### Mean nearest-neighbour distance, density of states near the Fermi level and work function computed for films with (11-20) faces that contain tungsten

We used the unnamed code with PBEsol to calculate the mean nearest-neighbour distance, density of states near the Fermi level and work function of 7 films with (11-20) faces that contain tungsten, and the table summarizes what came out.

| crystal | crystal structure | film | mean nearest-neighbour distance (Å) | DOS within 0.2 eV of the Fermi level (states/eV per atom) | work function (eV) |
|---|---|---|---|---|---|
| WMoN2(11-20) | P3m1 | 7.3 Å | 1.9751 | 0.462 | 4.2 |
| W2Mo5B14(11-20) | – | 11 Å, W at the surface | 1.9403 | 0.476 | 5.3 |
| TiWC2(11-20) | R-3m | 7.6 Å | 2.0767 | 0.510 | 4.2 |
| Zr3NbW2C6(11-20) | – | 9 Å, Nb at the surface | 2.1547 | 0.513 | 3.5 |
| Zr3W2MoC6(11-20) | – | 9 Å, Mo at the surface | 2.1356 | 0.585 | 3.7 |
| WMoC(11-20) | P3m1 | 6.1 Å | 2.0619 | 0.808 | 4.3 |
| RuW(11-20) | R-3m | 5.5 Å | 2.5911 | 1.142 | 4.5 |

Of all the crystals listed, RuW(11-20) has the highest density of states near the Fermi level (1.142 states/eV per atom) and WMoN2(11-20) the lowest (0.462 states/eV per atom). The mean nearest-neighbour distance and the density of states near the Fermi level broadly rise together: a larger mean nearest-neighbour distance usually comes with a higher density of states near the Fermi level. A counterexample is Zr3NbW2C6(11-20), whose mean nearest-neighbour distance (2.1547 Å) is larger than that of WMoC(11-20) (2.0619 Å) but whose density of states near the Fermi level (0.513 states/eV per atom) is lower than the value for WMoC(11-20) (0.808 states/eV per atom). A similar mean nearest-neighbour distance, 2.0767 Å for TiWC2(11-20) and 2.0619 Å for WMoC(11-20), does not mean a similar density of states near the Fermi level here: the values are 0.510 states/eV per atom and 0.808 states/eV per atom.